Below are 14 crystals of space group C2/m with their formation energy and net spin moment per atom. The values come from PBEsol calculations run in VASP. The mean atomic mass is taken from the formula of each crystal. It is not a result of the calculations.

```
crystal       formation energy (eV/atom)  net moment per atom (μB)  mean atomic mass (u)
Fe9CoPt2                          −0.016                      2.22                    79
FeCo3                              0.030                      1.80                    58
FePt                              −0.152                      1.59                   125
Co5Ir                              0.052                      1.33                    81
Co2NiPt                           −0.021                      1.09                    93
MnSbSe2I                          −0.374                      1.00                    92
Mg2TiMnPt2O8                      −1.778                      0.30                    48
MnCoSb6                           −0.103                      0.25                   106
Ti2CrN3                           −1.485                      0.21                    32
HfRuPb2O6                         −1.858                      0.20                    79
Ta5Cr2WN8                         −0.925                      0.07                    82
Co3Se4                            −0.342                      0.04                    70
Li2VO2                            −1.797                      0.00                    19
Mn2SeS                            −0.399                      0.00                    55
```

Crystals with a higher formation energy tend to have a larger net spin moment per atom as well. Not every crystal fits. Co3Se4 has the higher formation energy (−0.342 eV/atom, against −1.778 eV/atom for Mg2TiMnPt2O8) but the smaller net spin moment per atom (0.04 μB, against 0.30 μB). Of the crystals listed, 3 contain oxygen. Their mean formation energy is −1.811 eV/atom, while the remaining crystals average −0.340 eV/atom. Co5Ir has the highest formation energy in the table, 0.052 eV/atom. The lowest formation energy belongs to HfRuPb2O6, at −1.858 eV/atom.